Calculated substitution energy, change in volume per atom and distance to the site's neighbours of copper-doped crystals that contain tantalum

For 8 copper-doped crystals that contain tantalum, the substitution energy, change in volume per atom and distance to the site's neighbours were calculated with PBEsol using the unnamed plane-wave code. The results are tabulated below.

| crystal | crystal structure | defect | substitution energy (eV) | change in volume (%) | mean distance to neighbours (Å) |
|---|---|---|---|---|---|
| ScTaPb2O6 | Amm2 | Cu-doped, cell of 40 atoms | 2.9 | -2.263 | 2.01 |
| Ta2O5 | C2/c | Cu-doped, cell of 42 atoms | 12.4 | -1.599 | 1.93 |
| Ta | bcc | Cu-doped, cell of 32 atoms | 0.7 | -0.882 | 2.80 |
| Ta3Au | Pm-3n | Cu-doped, cell of 32 atoms | 0.6 | -0.718 | 2.82 |
| Ta2Si | I4/mcm | Cu-doped, cell of 24 atoms | 1.3 | -0.175 | 2.59 |
| MgTa2O6 | P4_2/mnm | Cu-doped, cell of 36 atoms | 5.4 | -0.096 | 2.10 |
| TaNi5 | F-43m | Cu-doped, cell of 24 atoms | 0.1 | 0.412 | 2.74 |
| TaCo3 | Cu3Au type | Cu-doped, cell of 32 atoms | 0.5 | 0.433 | 2.56 |

Of all entries, Cu-doped Ta2O5 gave the highest substitution energy (12.4 eV) and Cu-doped TaNi5 the lowest (0.1 eV). Where the distance to the site's neighbours was larger, the substitution energy was usually lower. Cu-doped Ta (distance to the site's neighbours 2.80 Å, substitution energy 0.7 eV) and Cu-doped TaCo3 (distance to the site's neighbours 2.56 Å, substitution energy 0.5 eV) did not fit: the crystal with the larger distance to the site's neighbours had the higher substitution energy. For the 3 entries that contain oxygen, the mean substitution energy came to 6.9 eV. For the others it came to 0.6 eV. Each defect was neutral. Its energy was referenced to the pure elements, with which atoms were exchanged.